Here we look at 16 crystals that contain sulfur. Their density, formation energy and effective electron mass were calculated with LDA, using VASP 6.6.1, and are given in the table.

| crystal | density (g/cm³) | formation energy (eV/atom) | electron mass (mₑ) |
|---|---|---|---|
| IrPS (Pmn2_1) | 9.246 | -0.86 | 0.44 |
| Ag3AuS2 (R32) | 7.416 | -0.04 | 0.40 |
| ZnPbS2 (R3m) | 5.659 | -0.55 | 0.45 |
| MgZnCd4Se3S3 (Pm) | 4.968 | -0.75 | 0.11 |
| Bi2Sb2Te2Se3S (R3m) | 7.125 | -0.24 | 0.13 |
| IrAsS (Pmn2_1) | 10.032 | -0.67 | 0.55 |
| BaSnS2 (P2_1/c) | 4.865 | -1.40 | 0.35 |
| ZnAlInS4 (I-4) | 3.785 | -0.92 | 0.23 |
| LuAlGa2S6 (R3) | 4.764 | -1.13 | 0.37 |
| PtSnS4 (P2/m) | 6.303 | -0.56 | 0.45 |
| Sc2CdS4 (I-4) | 3.201 | -1.39 | 1.29 |
| CdS (zinc blende) | 4.988 | -0.68 | 0.11 |
| Be2Cd2SeS3 (Pmm2) | 4.517 | -0.78 | 0.20 |
| ZnAlBiS4 (I-4) | 4.417 | -0.69 | 0.96 |
| Sc2CdS4 (Aem2) | 3.203 | -1.38 | 1.25 |
| Zn4CdS5 (I-4m2) | 4.515 | -0.84 | 0.16 |

For these crystals, the effective electron mass does not follow the density in any obvious way.